# Calculated minimum direct gaps of crystals of space group Pmm2

For 8 crystals of space group Pmm2, the table gives the minimum direct gaps as calculated with LDA in GPAW 26.7.0. All structures come from a prior relaxation with PBEsol. We take the mean atomic mass from the formula, not from the calculations.

```
crystal      minimum direct gap (eV)  mean atomic mass (u)
Zr3TiO8                          2.8                  37.5
Sr2ScNbO6                        1.5                  40.9
Zr3TiS8                          1.0                  48.2
Zr3HfO8                          4.2                  48.3
MgBeCd2Se4                       1.3                  71.8
Ba2TaBiO6                        2.2                  76.1
Zr3TiSe8                         0.5                  79.4
Cs2Pb2Br3F3                      2.7                  97.7
```

- The minimum direct gap ranges from 0.5 eV for Zr3TiSe8 to 4.2 eV for Zr3HfO8.
- Sorting by mean atomic mass does not bring the minimum direct gap values into any clear order.
- Each step down the group in Zr3TiO8 2.8 eV, Zr3TiS8 1.0 eV, Zr3TiSe8 0.5 eV brings a drop in the minimum direct gap.